Crystals that contain nickel, mean nearest-neighbour distance and formation energy

The data set covers 11 crystals that contain nickel. For each of them the table gives the mean nearest-neighbour distance and formation energy, calculated with PBEsol in Quantum ESPRESSO.

| crystal | structure | mean nearest-neighbour distance (Å) | formation energy (eV/atom) |
|---|---|---|---|
| NiCu2Ag | P4mm | 2.4966 | 0.11 |
| NiRu5 | P-6m2 | 2.5792 | 0.05 |
| NiRuSi | half-Heusler | 2.3606 | 0.05 |
| MnFeCoNi | P3m1 | 2.3857 | 0.02 |
| NiCu3 | I4/mmm | 2.4868 | 0.01 |
| InNi3 | Pmmm | 2.4792 | 0.00 |
| NiPd2PtGe4 | Pm | 2.4392 | -0.47 |
| NiPtSi2 | Pm | 2.3339 | -0.65 |
| Ti4NiP | P4/mcc | 2.5120 | -0.67 |
| NiPd3Pt2Si3 | Pm | 2.3851 | -0.72 |
| Al2NiRh | P4/mmm | 2.5135 | -0.85 |

The formation energy and the mean nearest-neighbour distance do not follow each other in any clear way here. The mean nearest-neighbour distance is largest for NiRu5, at 2.5792 Å, and smallest for NiPtSi2, at 2.3339 Å. Not every crystal here is known to be makeable. The calculations do not settle this, and some of the structures exist only on paper.